Calculated maximum zone-centre phonon frequency without LO shift, volume per atom and density of crystals that contain copper

The following table gathers 11 crystals that contain copper, together with their maximum zone-centre phonon frequency without LO shift, volume per atom and density as calculated at the PET-OMat-S level in UPET 0.3.1. The column with the mean atomic mass is derived from the formula and does not come from the calculations.

```
crystal             max. phonon at Γ, no LO shift (cm⁻¹)  mean atomic mass (u)  volume per atom (Å³)  density (g/cm³)
Mn2Cu2SbAs (P4mm)                                  268.8                 72.27                15.008            7.997
Al5Cu4Pt (C2/m)                                    369.0                 58.42                14.423            6.726
CuMoN2 (P6_3/mmc)                                  595.7                 46.88                 9.934            7.836
KCuMoN2 (P-4m2)                                    464.7                 45.32                16.615            4.530
TiAlCu2 (P4mm)                                     296.0                 50.49                13.868            6.045
CdCu3O4 (P3m1)                                     483.9                 45.88                12.810            5.948
In6CoCu2Pd3 (P2/m)                                 231.7                 99.52                19.797            8.347
Cu2AgSn (Pmm2)                                     184.5                 88.42                16.251            9.034
TiAl2CoCu2 (Amm2)                                  345.0                 47.98                13.223            6.025
CuAg (Pmmn)                                        194.6                 85.71                14.968            9.508
Al2CuRu (Cmme)                                     475.5                 54.64                13.494            6.725
```

As a rule, though not without exceptions, the crystals whose mean atomic mass is higher are those whose maximum zone-centre phonon frequency without LO shift is lower. Contrary to this tendency, Al5Cu4Pt has a higher mean atomic mass than TiAlCu2 (58.42 u against 50.49 u), while its maximum zone-centre phonon frequency without LO shift is higher (369.0 cm⁻¹ against 296.0 cm⁻¹).